Calculated values of substitution energy and density of states near the Fermi level across hafnium-doped crystals that contain copper

For 7 hafnium-doped crystals that contain copper, we calculated the substitution energy and density of states near the Fermi level with r2SCAN, using VASP, and the results are collected in the table below.

| crystal | crystal structure | defect | substitution energy (eV) | DOS within 0.4 eV of the Fermi level (states/eV per atom) |
|---|---|---|---|---|
| Cu3SbSe4 | I-42m | Hf-doped, cell of 32 atoms | -3.031 | 0.40 |
| Ti2Cu | I4/mmm | Hf-doped, cell of 27 atoms | 0.083 | 0.65 |
| TiNbAl5Cu | P4/mmm | Hf-doped, cell of 32 atoms | 0.245 | 0.64 |
| Cu | fcc | Hf-doped, cell of 27 atoms | 0.461 | 0.32 |
| ScInCu | P6_3/mmc | Hf-doped, cell of 36 atoms | 0.665 | 0.63 |
| YCuAsP | P4/nmm | Hf-doped, cell of 32 atoms | 1.219 | 0.16 |
| Ca2Cu6P5 | I4/mmm | Hf-doped, cell of 26 atoms | 2.300 | 0.18 |

Among these crystals, Hf-doped Ca2Cu6P5 has the highest substitution energy at 2.300 eV, while Hf-doped Cu3SbSe4 has the lowest at -3.031 eV. There is a broad tendency for the density of states near the Fermi level to be lower in crystals whose substitution energy is higher. The trend does not hold for Hf-doped TiNbAl5Cu and Hf-doped Cu3SbSe4. Although the substitution energy of Hf-doped TiNbAl5Cu, 0.245 eV, is higher than that of Hf-doped Cu3SbSe4, -3.031 eV, its density of states near the Fermi level is higher, at 0.64 states/eV per atom against 0.40 states/eV per atom.

The defect energies are for neutral defects, where atoms are exchanged with the pure elements.